Minimum optical phonon frequency and shear modulus for a set of crystals that contain tin

Here we compare 7 crystals that contain tin. For each one the table gives the minimum optical phonon frequency and shear modulus. The values come from PET-OMAD-S calculations in UPET 0.3.1.

```
crystal    structure  min. optical phonon at Γ (cm⁻¹)  shear modulus (GPa)
Zn3Ag3Sn2       Pmm2                               22                 13.4
W2GeSn3           Cm                               93                 98.6
LiMgPtSn       F-43m                              118                 39.1
CuAg11Sn4       Fmm2                               46                 26.5
SnPbTe2         R-3m                               36                 22.0
Ge7Sn3Pb2         Cm                               20                 20.8
Si4Ge7Sn5       P3m1                               23                 27.4
```

Crystals with a higher minimum optical phonon frequency mostly have a higher shear modulus as well. An exception is Zn3Ag3Sn2 against Ge7Sn3Pb2: Zn3Ag3Sn2 has the higher minimum optical phonon frequency of the two (22 cm⁻¹ against 20 cm⁻¹), yet its shear modulus of 13.4 GPa is lower than that of Ge7Sn3Pb2 (20.8 GPa). At the top of the minimum optical phonon frequency scale stands LiMgPtSn, with 118 cm⁻¹. At the bottom stands Ge7Sn3Pb2, with 20 cm⁻¹.